The lattice parameter a and density of states near the Fermi level shown here for 12 crystals of space group F-43m that contain molybdenum were obtained by calculation, with PBEsol as the method and GPAW 26.7.0 as the program. The mean atomic mass in the table is taken from the formula rather than from the calculations.

```
crystal  a (Å)  DOS within 0.2 eV of the Fermi level (states/eV per atom)  mean atomic mass (u)
HfCo4Mo   6.66                                                        1.6                  85.0
Mn2PtMo   6.03                                                        1.2                 100.2
LuNbMo4   7.49                                                        0.5                 108.6
TaRuWMo   6.27                                                        0.8                 140.5
TiCo4Mo   6.55                                                        1.7                  63.3
TaCo4Mo   6.60                                                        1.7                  85.4
ZrHfMo4   7.51                                                        0.5                 108.9
AlCo4Mo   6.52                                                        1.4                  59.8
ZrCo4Mo   6.68                                                        1.7                  70.5
NbCo4Mo   6.60                                                        1.8                  70.8
TaNbMo4   7.37                                                        1.2                 109.6
TaW2Mo    6.35                                                        0.4                 161.1
```

As a rule, though not a strict one, the crystals with a higher density of states near the Fermi level are those with a lower mean atomic mass. TaCo4Mo does not fit this tendency: its density of states near the Fermi level is higher than that of AlCo4Mo (1.7 states/eV per atom against 1.4 states/eV per atom), yet its mean atomic mass is higher (85.4 u against 59.8 u). Likewise, when we compare NbCo4Mo with TiCo4Mo, NbCo4Mo has the higher density of states near the Fermi level of the two, at 1.8 states/eV per atom versus 1.7 states/eV per atom, whereas its mean atomic mass, 70.8 u, is higher than that of TiCo4Mo, which is 63.3 u. The mean density of states near the Fermi level is 1.6 states/eV per atom for the 6 crystals that contain cobalt and 0.8 states/eV per atom for all the others. The highest density of states near the Fermi level in the table belongs to NbCo4Mo, at 1.8 states/eV per atom, and the lowest to TaW2Mo, at 0.4 states/eV per atom.